## How crystals of space group Pm that contain sulfur compare in lattice parameter b and volume per atom

CP2K 2026.2 calculations at the LDA level supplied the lattice parameter b and volume per atom of the 8 crystals of space group Pm that contain sulfur collected here.

| crystal | b (Å) | volume per atom (Å³) |
|---|---|---|
| Hg4Te2SeS | 4.39 | 29.92 |
| BiSbTe2S | 4.20 | 29.85 |
| Zn2CdHgSe3S | 4.05 | 23.82 |
| TiMoTeSe2S | 3.31 | 20.73 |
| VSnSe2S2 | 3.44 | 20.65 |
| Cu3PS4 | 3.88 | 16.63 |
| Co2Sb2PS | 3.42 | 16.09 |
| FeCoSb2PS | 3.26 | 16.04 |

No other crystal in the table reaches the lattice parameter b of Hg4Te2SeS, 4.39 Å, and none falls below that of FeCoSb2PS, 3.26 Å. As a rule, though not without exceptions, the volume per atom is larger where the lattice parameter b is larger. The rule does not hold for every pair. Cu3PS4 has a larger lattice parameter b than TiMoTeSe2S (3.88 Å against 3.31 Å), yet a smaller volume per atom (16.63 Å³ against 20.73 Å³).